# Distance to the site's neighbours and maximum atomic spin moment across carbon-doped crystals

Calculations with PBEsol in the unnamed code supplied the distance to the site's neighbours and maximum atomic spin moment for the 11 carbon-doped crystals listed here.

```
crystal     crystal structure                                                              defect  mean distance to neighbours (Å)  max. spin moment of an atom (μB)
BN                          –                                    C-doped, sheet, cell of 32 atoms                            1.509                              0.21
MgGeN2                   R-3m                                           C-doped, cell of 28 atoms                            2.146                              0.27
Ge2SnN4                  Imma                                           C-doped, cell of 28 atoms                            2.071                              0.30
HfGe2N4                    Cc                                           C-doped, cell of 28 atoms                            1.955                              0.32
Hf3Ge3N8                 Imm2                                           C-doped, cell of 28 atoms                            2.140                              0.33
NaLiAsPN4                 I-4                                           C-doped, cell of 32 atoms                            1.812                              0.34
ScAlN2                   P3m1                                           C-doped, cell of 36 atoms                            2.046                              0.36
MgScGaSnN4                 Pm  C-doped, +3.6% biaxial strain in the (100) plane, cell of 32 atoms                            2.106                              0.39
SiGe5N8                    Cc                                           C-doped, cell of 28 atoms                            1.897                              0.43
Li4HN                  I4_1/a                                           C-doped, cell of 24 atoms                            2.144                              0.46
SrTiO3       cubic perovskite                                           C-doped, cell of 40 atoms                            2.034                              0.93
```

Knowing the distance to the site's neighbours of one of these crystals says little about its maximum atomic spin moment. Similar distances to the site's neighbours of 2.046 Å and 2.034 Å conceal a clear difference in maximum atomic spin moment between C-doped ScAlN2 and C-doped SrTiO3: 0.36 μB compared with 0.93 μB.